Calculated surface energy and mean nearest-neighbour distance for films with (11-20) faces

With MACE-MPA-0 in MACE, the surface energy and mean nearest-neighbour distance were calculated for 11 films with (11-20) faces. The results are listed in the table.

| crystal | crystal structure | film | surface energy (J/m²) | mean nearest-neighbour distance (Å) |
|---|---|---|---|---|
| ZnCu(11-20) | R-3m | 7.9 Å | 1.1 | 2.5467 |
| Al3AsP2(11-20) | P3m1 | 9.8 Å | 0.8 | 2.3550 |
| CoPtO2(11-20) | R-3m | 4.3 Å | 1.0 | 1.9111 |
| LiInS2(11-20) | R3m | 5.6 Å | 0.4 | 2.4540 |
| La2O3(11-20) | P-3m1 | 3.9 Å | 0.9 | 2.2788 |
| YAlO3(11-20) | R-3c | 10.5 Å | 1.2 | 1.9506 |
| FeCo2Ni4(11-20) | R-3m | 3.7 Å | 2.4 | 2.3687 |
| MgZnSe2(11-20) | R3m | 8.2 Å | 0.4 | 2.4702 |
| Al3CoCu(11-20) | P3m1 | 4.0 Å | 1.4 | 2.4089 |
| LiRh(11-20) | WC type | 3.9 Å | 1.6 | 2.5942 |
| AlInO3(11-20) | R3m | 4.9 Å | 1.2 | 1.8828 |

The mean nearest-neighbour distance ranges from 1.8828 Å for AlInO3(11-20) to 2.5942 Å for LiRh(11-20). A clear link between mean nearest-neighbour distance and surface energy is not seen here. The mean nearest-neighbour distance is almost equal for Al3AsP2(11-20) (2.3550 Å) and FeCo2Ni4(11-20) (2.3687 Å). The surface energy, however, is 0.8 J/m² for Al3AsP2(11-20) and 2.4 J/m² for FeCo2Ni4(11-20).